**Crystals that contain hafnium: density, mean nearest-neighbour distance and maximum zone-centre phonon frequency without LO shift**

The following 13 crystals that contain hafnium were calculated with SevenNet-0 in SevenNet 0.13.0, and the table gives their density, mean nearest-neighbour distance and maximum zone-centre phonon frequency without LO shift.

<table>
<tr><th>crystal</th><th>structure</th><th>density (g/cm³)</th><th>mean nearest-neighbour distance (Å)</th><th>max. phonon at Γ, no LO shift (cm⁻¹)</th></tr>
<tr><td>HfVW2N2</td><td>P4mm</td><td>14.130</td><td>2.11</td><td>738</td></tr>
<tr><td>HfMoCN</td><td>I-4m2</td><td>11.025</td><td>2.15</td><td>645</td></tr>
<tr><td>ZrHfMn</td><td>Imma</td><td>9.736</td><td>2.70</td><td>231</td></tr>
<tr><td>HfTi2WC4</td><td>C2/m</td><td>9.703</td><td>2.18</td><td>662</td></tr>
<tr><td>HfTaIn2Si2</td><td>P-3m1</td><td>9.390</td><td>2.80</td><td>211</td></tr>
<tr><td>Hf2PC</td><td>R3m</td><td>8.596</td><td>2.24</td><td>534</td></tr>
<tr><td>HfTi2N2O</td><td>I4mm</td><td>8.452</td><td>2.11</td><td>572</td></tr>
<tr><td>HfGeO4</td><td>P-4m2</td><td>8.036</td><td>1.96</td><td>703</td></tr>
<tr><td>HfRuSe4</td><td>P4/mmm</td><td>7.931</td><td>2.70</td><td>204</td></tr>
<tr><td>LiEuHfWO6</td><td>F-43m</td><td>7.710</td><td>2.18</td><td>855</td></tr>
<tr><td>Sc2HfPbO6</td><td>P4/mmm</td><td>7.355</td><td>2.15</td><td>849</td></tr>
<tr><td>Zr3HfO8</td><td>R-3m</td><td>7.133</td><td>2.21</td><td>600</td></tr>
<tr><td>ZrHfSiGeO8</td><td>I-4m2</td><td>5.946</td><td>1.78</td><td>938</td></tr>
</table>

ZrHfSiGeO8 has the highest maximum zone-centre phonon frequency without LO shift in this set (938 cm⁻¹). The lowest value is that of HfRuSe4 (204 cm⁻¹). In general, the mean nearest-neighbour distance is smaller where the maximum zone-centre phonon frequency without LO shift is higher. The relation is a tendency, not a rule. A counterexample is LiEuHfWO6 against HfTi2N2O: its maximum zone-centre phonon frequency without LO shift is higher (855 cm⁻¹ against 572 cm⁻¹), but its mean nearest-neighbour distance of 2.18 Å is larger than the 2.11 Å of HfTi2N2O. Another case: with maximum zone-centre phonon frequency without LO shift values of 849 cm⁻¹ for Sc2HfPbO6 and 703 cm⁻¹ for HfGeO4, Sc2HfPbO6 has the higher maximum zone-centre phonon frequency without LO shift, while its mean nearest-neighbour distance of 2.15 Å is larger than the value of 1.96 Å found for HfGeO4. Splitting the table by whether the crystals contain oxygen gives mean maximum zone-centre phonon frequencies without LO shift of 753 cm⁻¹ for those 6 crystals and 461 cm⁻¹ for the others.